## Crystals of space group P6_3/mmc compared by density, minimum direct gap and volume per atom

For 11 crystals of space group P6_3/mmc, the table gives the density, minimum direct gap and volume per atom that revTPSS calculations in VASP 6.6.1 yield. We take the mean atomic mass from the chemical formula. No calculation is needed for it.

| crystal | density (g/cm³) | mean atomic mass (u) | minimum direct gap (eV) | volume per atom (Å³) |
|---|---|---|---|---|
| ScAuO2 | 8.155 | 68 | 2.054 | 13.94 |
| CsMgCl3 | 2.988 | 53 | 5.582 | 29.29 |
| SnO2 | 2.859 | 50 | 1.769 | 29.18 |
| ScAgO2 | 5.498 | 46 | 2.690 | 13.96 |
| SrTiO3 | 4.866 | 37 | 1.878 | 12.52 |
| CuScO2 | 4.506 | 35 | 2.388 | 12.94 |
| ScN | 3.604 | 29 | 1.198 | 13.58 |
| Si | 2.321 | 28 | 1.124 | 20.09 |
| NaLiS2 | 1.994 | 24 | 1.114 | 19.58 |
| SiO2 | 1.929 | 20 | 5.772 | 17.24 |
| C | 3.523 | 12 | 5.110 | 5.66 |

The data give no clear link between the minimum direct gap and the volume per atom.